Calculated Young's modulus and Poisson's ratio for crystals that contain tungsten

We ran PBEsol calculations in VASP 6.6.1 for 15 crystals that contain tungsten. The table gives the resulting Young's modulus and Poisson's ratio for each of them.

```
crystal,structure,Young's modulus (GPa),Poisson's ratio
Cs2WCl6,Fm-3m,16,0.280
CaWO3,cubic perovskite,139,0.392
WSi,CsCl type,179,0.380
Sr2WO4,I4/mmm,186,0.302
Al5RhW2,P4/mmm,199,0.308
RuWMo2,Heusler,263,0.353
V2W,cubic Laves,266,0.324
HfWSi,Ima2,290,0.272
NbWSi,P-62m,319,0.284
TaWMo2,P2/m,321,0.305
WO3,ReO3 type,333,0.275
Rh2W,Cmcm,404,0.289
WMoC,I-4m2,476,0.250
WN2,P6_3/mmc,593,0.240
WN2,P-6m2,594,0.239
```

Crystals with a higher Young's modulus mostly have a lower Poisson's ratio. This does not hold for V2W and Cs2WCl6. The Young's modulus of V2W is higher (266 GPa against 16 GPa), but its Poisson's ratio of 0.324 is higher than the 0.280 of Cs2WCl6. CaWO3 has the highest Poisson's ratio of all entries (0.392), while WN2 (P-6m2) has the lowest (0.239).